**Crystals of the Cu3Au type: density, bulk modulus and lattice parameter a**

The table lists the density, bulk modulus and lattice parameter a of 9 crystals of the Cu3Au type, all calculated with r2SCAN+rVV10 in the unnamed plane-wave code.

| crystal | density (g/cm³) | bulk modulus (GPa) | a (Å) |
|---|---|---|---|
| Mg3Sc | 2.2 | 46.0 | 4.50 |
| TmMg3 | 3.9 | 26.2 | 4.68 |
| Ag3Au | 12.7 | 126.2 | 4.08 |
| AuPd3 | 14.0 | 189.0 | 3.94 |
| AgAu3 | 17.0 | 153.8 | 4.09 |
| Au3Pd | 17.5 | 173.0 | 4.05 |
| NbIr3 | 18.9 | 348.3 | 3.89 |
| HfIr3 | 20.7 | 310.1 | 3.93 |
| TaIr3 | 21.4 | 360.6 | 3.89 |

A mean lattice parameter a of 3.90 Å characterizes the 3 crystals that contain iridium, while the remaining crystals average 4.22 Å. As a rule, the crystals with the larger lattice parameter a show the lower bulk modulus. One exception involves AgAu3 and Ag3Au. Although AgAu3 has the larger lattice parameter a, with 4.09 Å against 4.08 Å, its bulk modulus of 153.8 GPa is higher than that of Ag3Au, 126.2 GPa.